**Calculated work function and surface energy of films with (100) faces**

Calculated values of work function and surface energy are given below for 8 films with (100) faces. All calculations were performed with PBEsol in Quantum ESPRESSO 7.5.

| crystal | crystal structure | film | work function (eV) | surface energy (J/m²) |
|---|---|---|---|---|
| Sc3CoC4(100) | Immm | 3.4 Å | 3.167 | 2.079 |
| Mn2Fe3(100) | C2/m | 5.7 Å | 4.196 | 3.398 |
| Al5Cd2(100) | I4/mmm | 4.4 Å | 4.308 | 0.945 |
| Si3GeC2(100) | I-4m2 | 9.8 Å | 4.476 | 1.169 |
| Ag3Sn(100) | Pmmn | 11.9 Å | 4.535 | 0.775 |
| TiVO4(100) | I-4m2 | 3.7 Å | 4.715 | 0.523 |
| FeCoNi(100) | C2/m | 18.1 Å | 5.098 | 2.336 |
| Ni3Ru(100) | Pmmn | 6.2 Å | 5.242 | 2.385 |

The work function ranges from 3.167 eV for Sc3CoC4(100) to 5.242 eV for Ni3Ru(100). In these data, the work function gives no clear indication of the surface energy.